This table covers 7 crystals that contain strontium. The columns give band gap, density and volume per atom, calculated with SCAN in GPAW. Unlike the other values, the mean atomic mass is fixed by the formula.

| crystal | structure | band gap (eV) | density (g/cm³) | volume per atom (Å³) | mean atomic mass (u) |
|---|---|---|---|---|---|
| NaSrP | half-Heusler | 2.046 | 2.7 | 28.987 | 47.2 |
| NaSrAs | half-Heusler | 1.762 | 3.3 | 31.020 | 61.8 |
| SrMg2As2 | P-3m1 | 1.724 | 3.8 | 24.987 | 57.2 |
| SrCaO2 | R-3m | 3.912 | 4.3 | 15.452 | 39.9 |
| SrF2 | fluorite | 7.509 | 4.3 | 16.109 | 41.9 |
| SrCd | CsCl type | 0.000 | 5.1 | 32.342 | 100.0 |
| SrIn2 | P6/mmm | 0.000 | 5.7 | 30.616 | 105.8 |

The volume per atom is largest for SrCd (32.342 Å³) and smallest for SrCaO2 (15.452 Å³). Crystals with a higher mean atomic mass mostly have a larger volume per atom as well. Compare SrMg2As2 and NaSrP. For SrMg2As2, the mean atomic mass is 57.2 u, for NaSrP it is 47.2 u. So the mean atomic mass of SrMg2As2 is higher. But the volume per atom of SrMg2As2, 24.987 Å³, is smaller than that of NaSrP, 28.987 Å³.